Crystals that contain silver and their transverse speed of sound, Poisson's ratio, Young's modulus and bulk modulus

We calculated the transverse speed of sound, Poisson's ratio, Young's modulus and bulk modulus of 10 crystals that contain silver with PET-OMAD-S, using UPET, and the results are listed below. Calculations of this kind do not tell us whether all of these crystals can actually be made. Some of them exist only on paper.

```json
[
  {"crystal": "AgAuI2 (P3m1)", "transverse speed of sound (km/s)": 0.91, "Poisson's ratio": 0.4304, "Young's modulus (GPa)": 16.58, "bulk modulus (GPa)": 39.70},
  {"crystal": "AgAuPt2 (C2/m)", "transverse speed of sound (km/s)": 1.65, "Poisson's ratio": 0.3843, "Young's modulus (GPa)": 137.85, "bulk modulus (GPa)": 198.61},
  {"crystal": "AgInTe2 (R3m)", "transverse speed of sound (km/s)": 1.33, "Poisson's ratio": 0.3783, "Young's modulus (GPa)": 29.16, "bulk modulus (GPa)": 39.93},
  {"crystal": "CdAg2SiSe4 (I-42m)", "transverse speed of sound (km/s)": 1.65, "Poisson's ratio": 0.3749, "Young's modulus (GPa)": 42.05, "bulk modulus (GPa)": 56.01},
  {"crystal": "CuAg3Au2Sn6 (R-3)", "transverse speed of sound (km/s)": 1.47, "Poisson's ratio": 0.3728, "Young's modulus (GPa)": 56.34, "bulk modulus (GPa)": 73.83},
  {"crystal": "Cu2AgRu (P3m1)", "transverse speed of sound (km/s)": 2.22, "Poisson's ratio": 0.3646, "Young's modulus (GPa)": 140.92, "bulk modulus (GPa)": 173.52},
  {"crystal": "AgMo (Cmmm)", "transverse speed of sound (km/s)": 2.34, "Poisson's ratio": 0.3619, "Young's modulus (GPa)": 160.66, "bulk modulus (GPa)": 194.41},
  {"crystal": "CdAg2SnTe3S (Cc)", "transverse speed of sound (km/s)": 1.50, "Poisson's ratio": 0.3600, "Young's modulus (GPa)": 35.97, "bulk modulus (GPa)": 42.81},
  {"crystal": "Ag2W3O9 (P-3m1)", "transverse speed of sound (km/s)": 3.30, "Poisson's ratio": 0.3219, "Young's modulus (GPa)": 250.97, "bulk modulus (GPa)": 234.83},
  {"crystal": "Mg4Ni3AgSb4 (P-43m)", "transverse speed of sound (km/s)": 2.53, "Poisson's ratio": 0.2848, "Young's modulus (GPa)": 103.15, "bulk modulus (GPa)": 79.89}
]
```

Among these crystals, AgAuI2 has the highest Poisson's ratio (0.4304) and Mg4Ni3AgSb4 the lowest (0.2848). Crystals with a higher Poisson's ratio tend to have a lower transverse speed of sound, though not in every case. Compare AgAuPt2 with CuAg3Au2Sn6: AgAuPt2 has a higher Poisson's ratio (0.3843 versus 0.3728), and still its transverse speed of sound of 1.65 km/s is higher than the 1.47 km/s of CuAg3Au2Sn6. A further counterexample: Cu2AgRu has a higher Poisson's ratio than CdAg2SnTe3S (0.3646 and 0.3600), yet the transverse speed of sound of Cu2AgRu is higher, at 2.22 km/s against 1.50 km/s for CdAg2SnTe3S.